## Crystals that contain oxygen: calculated elastic constant C33 and elastic constant C13

This entry collects elastic constant C33 and elastic constant C13 for 12 crystals that contain oxygen. The values come from rVV10 calculations carried out in VASP 6.6.1.

```
crystal           C33 (GPa)  C13 (GPa)
HfO2 (I4_1/amd)      218.20        138
SnO2 (I4_1/amd)      182.83        105
TiSnPb2O6 (P4mm)      50.56         70
BaSnO2 (P4mm)         48.46         45
FeH2O2 (P-3m1)        74.87         33
NiH2O2 (P-3m1)        73.10         31
GePbO2 (P4/nmm)       34.85         17
MgH2O2 (P-3m1)        76.49         17
GeSnO2 (P4/nmm)       40.09         15
GeO (P4/nmm)          39.89         15
ZnSnO2 (P4mm)         22.19         14
MgSnO2 (P4mm)         18.50          9
```

The elastic constant C13 and the elastic constant C33 tend to go up and down together across the table. The tendency does not hold for MgH2O2 and BaSnO2. Although MgH2O2 has a higher elastic constant C33 (76.49 GPa, against 48.46 GPa for BaSnO2), its elastic constant C13 of 17 GPa is lower than the 45 GPa of BaSnO2. Another exception is FeH2O2, whose elastic constant C33 of 74.87 GPa is higher than the 50.56 GPa of TiSnPb2O6, while its elastic constant C13 of 33 GPa is nonetheless lower than that of TiSnPb2O6, which is 70 GPa.